**Calculated lattice parameter a and density of crystals of space group Pmm2 that contain platinum**

In this table you will find 10 crystals of space group Pmm2 that contain platinum. I computed their lattice parameter a and density with SevenNet-0, running SevenNet. The mean atomic mass in the table is not a result of the calculations. It follows directly from the formula.

```
crystal       mean atomic mass (u)   a (Å)  density (g/cm³)
PtIrWMo                        167  2.7636             18.0
CrFeAuPt                       125  2.8006             14.2
CuPtMo2                        113  2.6880             12.8
Ni2PdPt                        105  2.7335             13.1
Cu4Ag3Pt                        97  3.9179             10.9
MnFe3CoNiPt2                    91  3.6350             12.2
CrFeNiPt                        90  2.6245             11.9
Pd7PtSi4                        88  3.8258              9.9
NiCu5AgPt                       85  3.6666             10.9
Al8Co3Cu3Pt2                    61  2.8756              7.7
```

Broadly, I see mean atomic mass and density rising and falling together here, in the sense that a higher mean atomic mass tends to come with a higher density. Not every pair fits. For Cu4Ag3Pt and CrFeNiPt the mean atomic mass is 97 u and 90 u, the density 10.9 g/cm³ and 11.9 g/cm³, so Cu4Ag3Pt has the lower density in spite of its higher mean atomic mass. Why is Cu4Ag3Pt the less dense one despite its heavier atoms? Its volume per atom of 14.67 Å³ exceeds the 12.57 Å³ of CrFeNiPt, and that outweighs the extra mass. If I average the density over the 4 crystals that contain copper, I get 10.6 g/cm³. For the rest the mean is 13.2 g/cm³.